The data set covers 9 films with (001) faces. For each crystal it gives work function and mean nearest-neighbour distance, calculated with PBEsol using VASP.

```
crystal            crystal structure                     film  work function (eV)  mean nearest-neighbour distance (Å)
CoNi2Si6(001)                   Immm                    5.7 Å               5.040                                2.298
Ni2Cu2Au(001)                      –  12 Å, Au at the surface               5.254                                2.469
Cu(001)                            –   7 Å, Cu at the surface               4.597                                2.489
Ni3Sn2Bi2(001)                  C2/m                    5.2 Å               4.123                                2.545
Mg3Al4In2Cu3(001)                  –  11 Å, In at the surface               4.237                                2.578
NbW3Mo2(001)                       –  13 Å, Nb at the surface               4.705                                2.688
Ti3Sn2Sb2(001)                  C2/m                    5.4 Å               4.425                                2.741
In(001)                       I4/mmm                    9.0 Å               4.038                                3.300
Ca2Y(001)                          –   8 Å, Ca at the surface               2.494                                3.515
```

Crystals with a larger work function mostly have a smaller mean nearest-neighbour distance. NbW3Mo2(001) and Ni3Sn2Bi2(001) run against this tendency. The work function of NbW3Mo2(001) is larger, at 4.705 eV against 4.123 eV. Yet its mean nearest-neighbour distance is larger, at 2.688 Å against 2.545 Å. The mean nearest-neighbour distance ranges from 2.298 Å for CoNi2Si6(001) to 3.515 Å for Ca2Y(001).